We start from a table of 9 crystals of three elements. The columns give the band gaps, which were obtained from PBE+D3(BJ) calculations run in GPAW. A relaxation with PBE provided the crystal structures for these calculations. The mean atomic mass is not a result of the calculations. It follows directly from the chemical formula.

| crystal | structure | band gap (eV) | mean atomic mass (u) |
|---|---|---|---|
| In4PN3 | P-43m | 0.000 | 66.5 |
| Na3Ag2F5 | Immm | 0.985 | 38.0 |
| GaInAs2 | R3m | 0.000 | 83.6 |
| Ga3As2P | Imm2 | 0.643 | 65.0 |
| SrSb2O6 | P-31m | 2.816 | 47.5 |
| AlB5P6 | Cm | 1.089 | 22.2 |
| KSbO3 | R-3 | 2.672 | 41.8 |
| KNa2Se3 | Amm2 | 0.212 | 53.7 |
| Ga3InSb4 | Pmm2 | 0.000 | 101.4 |

Here the two properties run against each other: where the band gap is larger, the mean atomic mass is usually lower. An exception appears with SrSb2O6 and Na3Ag2F5. Although SrSb2O6 has the larger band gap (2.816 eV against 0.985 eV), its mean atomic mass of 47.5 u is higher than the 38.0 u of Na3Ag2F5. Splitting the table helps here. The 3 crystals that contain indium average 0.000 eV in band gap, while the rest average 1.403 eV. Band gaps calculated with PBE+D3(BJ) are usually smaller than measured ones.